Calculated Debye temperature and elastic constant C33 of crystals that contain vanadium

Calculations with PET-OMAD-S in UPET 0.3.1 yield the Debye temperature and elastic constant C33 of the 18 crystals that contain vanadium in the table.

```
crystal	structure	elastic Debye temperature (K)	C33 (GPa)
V2O3	R-3m	371	40
HfTaVN3	P3m1	470	389
Ta2VMoC4	R-3m	578	462
V2Sn	I4/mmm	392	252
HfVWC2	R3m	461	421
V2Pd	P4/nmm	344	234
TiTaVC2	R3m	534	372
V3Ga3N8	P-6	441	277
Ba2VInO6	P4/mmm	479	226
NbV5C3	P31m	548	390
TaVN	P3m1	420	395
VPd	P4/mmm	485	370
Ta4V6SiGe	P-3m1	367	328
HfVWC3	P3m1	583	478
V2C	P-3m1	581	422
TaVN2	P-6	596	640
V2WC3	P-62c	719	724
HfVN2	R-3m	556	364
```

A higher Debye temperature mostly goes with a higher elastic constant C33. The tendency does not hold for HfVN2 and HfVWC2: the Debye temperature of HfVN2 is higher (556 K against 461 K), but its elastic constant C33, 364 GPa, is lower than that of HfVWC2, 421 GPa. Of the crystals listed, V2WC3 has the highest Debye temperature, at 719 K, and V2Pd the lowest Debye temperature, at 344 K.